The table below lists the distance to the site's neighbours, substitution energy and density of states near the Fermi level of 6 niobium-doped crystals that contain boron, all calculated with r2SCAN in the unnamed plane-wave code.

| crystal | crystal structure | defect | mean distance to neighbours (Å) | substitution energy (eV) | DOS within 0.4 eV of the Fermi level (states/eV per atom) |
|---|---|---|---|---|---|
| W2B | I4/mcm | Nb-doped, cell of 24 atoms | 2.781 | -0.485 | 0.5 |
| Ta2VB6 | R-3m | Nb-doped, cell of 36 atoms | 2.433 | -0.075 | 0.4 |
| TiB | Pnma | Nb-doped, cell of 32 atoms | 2.403 | 0.046 | 0.5 |
| V5SiB2 | I4/mcm | Nb-doped, cell of 32 atoms | 2.327 | 0.365 | 0.4 |
| HfB2 | P6/mmm | Nb-doped, cell of 24 atoms | 2.495 | 0.914 | 0.1 |
| ZrB2 | P6/mmm | Nb-doped, cell of 24 atoms | 2.518 | 0.923 | 0.1 |

The table shows an opposing tendency: a higher density of states near the Fermi level usually goes with a lower substitution energy. With a density of states near the Fermi level of 0.5 states/eV per atom, Nb-doped TiB outranks Nb-doped Ta2VB6 at 0.4 states/eV per atom. Its substitution energy, however, comes out higher: 0.046 eV for Nb-doped TiB against -0.075 eV for Nb-doped Ta2VB6. Nb-doped ZrB2 has the highest substitution energy in the table, 0.923 eV, while Nb-doped W2B has the lowest, -0.485 eV. Each defect is neutral, and its energy describes the exchange of atoms with the pure elements.